## Table of minimum direct gap, electron affinity and ionisation energy for films with (11-20) faces

For 11 films with (11-20) faces, this entry gives minimum direct gap, electron affinity and ionisation energy as obtained from HSE06@PBE calculations in GPAW. Structural relaxation preceded these calculations and was done with PBE.

```
crystal,crystal structure,film,minimum direct gap (eV),electron affinity (eV),ionisation energy (eV)
MgBeO2(11-20),P3m1,4.5 Å,4.9,1.93,6.837
SiGe(11-20),wurtzite,"9.9 Å, H-capped",2.3,3.03,4.975
Mg2SeS(11-20),P3m1,8.3 Å,4.0,3.05,7.050
LiTaO3(11-20),R3c,7.8 Å,4.9,3.33,8.200
SnPbTeSe(11-20),R3m,4.5 Å,1.7,3.42,4.999
Al2CS(11-20),R3m,10.4 Å,1.8,3.52,5.312
ZnCd2Te3(11-20),P3m1,6.8 Å,2.2,3.55,5.753
Al2AsP(11-20),P3m1,9.9 Å,2.5,3.62,5.972
SnPbSeS(11-20),R3m,6.4 Å,1.2,3.85,4.677
Cd2TeSe(11-20),R3m,6.8 Å,2.1,3.87,5.939
Al3SbAs2(11-20),P3m1,6.3 Å,0.8,4.75,5.499
```

LiTaO3(11-20) shows the highest ionisation energy in the table (8.200 eV), while SnPbSeS(11-20) shows the lowest (4.677 eV). A higher ionisation energy goes, on the whole, with a larger minimum direct gap. Al3SbAs2(11-20) runs against this tendency: its ionisation energy of 5.499 eV is higher than that of SiGe(11-20) (4.975 eV), yet its minimum direct gap, 0.8 eV, is smaller than the 2.3 eV of SiGe(11-20).